### Calculated minimum direct gap, electron affinity and ionisation energy of films that contain gallium

Here are 10 films that contain gallium, each with its minimum direct gap, electron affinity and ionisation energy as calculated with optB88-vdW in CP2K. The structures come from an earlier relaxation with PBEsol.

```json
[
  {"crystal": "Ga2PN(11-20)", "crystal structure": "R3m", "film": "7.0 Å", "minimum direct gap (eV)": 1.03, "electron affinity (eV)": 4.5, "ionisation energy (eV)": 5.5},
  {"crystal": "ScGaN2(10-10)", "crystal structure": "R-3m", "film": "3.6 Å", "minimum direct gap (eV)": 1.29, "electron affinity (eV)": 3.8, "ionisation energy (eV)": 4.7},
  {"crystal": "Ga5As4P(11-20)", "crystal structure": "R3m", "film": "7.9 Å", "minimum direct gap (eV)": 1.35, "electron affinity (eV)": 4.1, "ionisation energy (eV)": 5.2},
  {"crystal": "NbGaO4(001)", "crystal structure": "C2/m", "film": "12.6 Å", "minimum direct gap (eV)": 3.54, "electron affinity (eV)": 3.9, "ionisation energy (eV)": 7.3},
  {"crystal": "GaAs(10-10)", "crystal structure": "wurtzite", "film": "13.8 Å", "minimum direct gap (eV)": 0.72, "electron affinity (eV)": 4.3, "ionisation energy (eV)": 5.0},
  {"crystal": "GaBSb2(11-20)", "crystal structure": "P3m1", "film": "4.0 Å", "minimum direct gap (eV)": 1.02, "electron affinity (eV)": 4.3, "ionisation energy (eV)": 5.2},
  {"crystal": "LiGaS2(010)", "crystal structure": "Pna2_1", "film": "7.9 Å", "minimum direct gap (eV)": 2.83, "electron affinity (eV)": 3.8, "ionisation energy (eV)": 6.6},
  {"crystal": "AlGa4As3P2(11-20)", "crystal structure": "R3m", "film": "7.9 Å", "minimum direct gap (eV)": 1.55, "electron affinity (eV)": 4.2, "ionisation energy (eV)": 5.3},
  {"crystal": "GaInS3(11-20)", "crystal structure": "R3c", "film": "9.5 Å", "minimum direct gap (eV)": 1.00, "electron affinity (eV)": 5.7, "ionisation energy (eV)": 6.7},
  {"crystal": "Al2GaP3(11-20)", "crystal structure": "P3m1", "film": "5.8 Å", "minimum direct gap (eV)": 0.61, "electron affinity (eV)": 5.2, "ionisation energy (eV)": 5.7}
]
```

Ordering the crystals by rising minimum direct gap puts them roughly in order of falling electron affinity. AlGa4As3P2(11-20) and ScGaN2(10-10) run the other way. The minimum direct gap of AlGa4As3P2(11-20), at 1.55 eV, is larger than the 1.29 eV of ScGaN2(10-10), yet the electron affinity of AlGa4As3P2(11-20) is larger, at 4.2 eV against 3.8 eV. NbGaO4(001) has the largest minimum direct gap in the table, at 3.54 eV. Al2GaP3(11-20) has the smallest minimum direct gap, at 0.61 eV.